Change in volume per atom and distance to the site's neighbours for a set of point defects in crystals that contain oxygen

The calculations used MACE-MPA-0 in MACE 0.3.16 and cover 11 point defects in crystals that contain oxygen. For each, the table gives the change in volume per atom and distance to the site's neighbours.

```
crystal	crystal structure	defect	change in volume (%)	mean distance to neighbours (Å)
ScGa2InO6	R3	Si-doped, cell of 40 atoms	-2.7	1.8711
ZrTaPb2O6	P4/mmm	8.33% N	0.6	1.9171
MgGa2O4	Imma	Ti-doped, cell of 28 atoms	1.2	2.0087
ZnO	I4/mmm	F-doped, −0.8% biaxial strain in the (001) plane, cell of 32 atoms	1.6	2.2718
Zn2CdO3	P3m1	La-doped, cell of 24 atoms	2.7	2.2689
AlGaAg2O4	P-3m1	Ge-doped, cell of 32 atoms	-0.3	1.9463
AlAgO2	P6_3/mmc	Cd-doped, cell of 32 atoms	4.2	2.1762
MgZn4O5	Cm	6.67% N	0.0	1.9405
LiTaO3	R3c	Ti-doped, cell of 40 atoms	-0.7	2.0114
Ni2SiO4	spinel	Sb-doped, cell of 28 atoms	6.0	2.2899
Bi2SeO2	I4/mmm	Ti-doped, cell of 25 atoms	-2.7	1.9572
```

In most cases, the crystals with the larger distance to the site's neighbours also have the larger change in volume per atom. The tendency does not hold for Ti-doped LiTaO3 and ZrTaPb2O6 with 8.33% N. Although Ti-doped LiTaO3 has a larger distance to the site's neighbours, 2.0114 Å compared with 1.9171 Å, its change in volume per atom of −0.7 % is smaller than the 0.6 % of ZrTaPb2O6 with 8.33% N. A further exception is found for F-doped ZnO relative to Cd-doped AlAgO2. Its distance to the site's neighbours of 2.2718 Å is larger than the value of 2.1762 Å for Cd-doped AlAgO2. Its change in volume per atom, however, is smaller, at 1.6 % compared with 4.2 %.